The 12 crystals with the cubic perovskite structure in the table were treated with PBEsol in the unnamed plane-wave code, and their minimum optical phonon frequency and mean nearest-neighbour distance are given as calculated.

```
crystal  min. optical phonon at Γ (cm⁻¹)  mean nearest-neighbour distance (Å)
BaZrS3                            −49.94                                 2.69
RbCdF3                             56.12                                 2.39
HfPbO3                           −119.14                                 2.23
SnPbO3                           −114.41                                 2.20
NbPbO3                             31.78                                 2.19
SrNbO3                             88.37                                 2.18
BaTiO3                           −189.33                                 2.15
LaAlO3                            150.15                                 2.04
YAlO3                             −83.89                                 1.99
SrSiO3                            243.21                                 1.98
ScAlO3                           −264.70                                 1.95
VAlO3                            −275.28                                 1.94
```

The smallest mean nearest-neighbour distance, 1.94 Å, belongs to VAlO3, and the largest, 2.69 Å, to BaZrS3. No consistent trend links the mean nearest-neighbour distance to the minimum optical phonon frequency here. Along the series ScAlO3 1.95 Å, YAlO3 1.99 Å, LaAlO3 2.04 Å, only one element changes, moving down a group, and the mean nearest-neighbour distance rises at each step. Negative entries in the phonon table denote imaginary frequencies. Any such entry indicates that the structure is unstable in the given form.